**Results for crystals of space group P4mm that contain silicon: density of states near the Fermi level, lattice parameter a, formation energy and density**

The table lists the density of states near the Fermi level, lattice parameter a, formation energy and density of 8 crystals of space group P4mm that contain silicon, as calculated with PBE in the unnamed plane-wave code.

| crystal | DOS within 0.2 eV of the Fermi level (states/eV per atom) | a (Å) | formation energy (eV/atom) | density (g/cm³) |
|---|---|---|---|---|
| NiPd3PtSi5 | 0.38 | 3.04 | -0.2487 | 8.6 |
| NiPtIr3Si5 | 0.52 | 2.87 | -0.2695 | 12.2 |
| Co3NiPtSi5 | 0.64 | 2.80 | -0.3202 | 8.1 |
| NiPtRu3Si5 | 0.25 | 2.96 | -0.4553 | 9.0 |
| PtIrRu3Si5 | 0.38 | 2.95 | -0.4597 | 10.4 |
| Ti2V2SiGe | 0.58 | 3.56 | -0.6242 | 5.6 |
| Hf2V2SiGe | 0.44 | 3.68 | -0.6746 | 9.5 |
| Zr2V2SiGe | 0.49 | 3.71 | -0.7245 | 6.4 |

The lattice parameter a broadly runs against the formation energy: where the formation energy is higher, the lattice parameter a is mostly smaller. An exception is found in NiPd3PtSi5 and Co3NiPtSi5: although the formation energy of NiPd3PtSi5 is higher (-0.2487 eV/atom against -0.3202 eV/atom), its lattice parameter a is larger than that of Co3NiPtSi5 (3.04 Å against 2.80 Å). The lattice parameter a is largest for Zr2V2SiGe, at 3.71 Å, and smallest for Co3NiPtSi5, at 2.80 Å.

Volumes calculated with PBE are as a rule slightly larger than measured ones, so the densities come out slightly too low.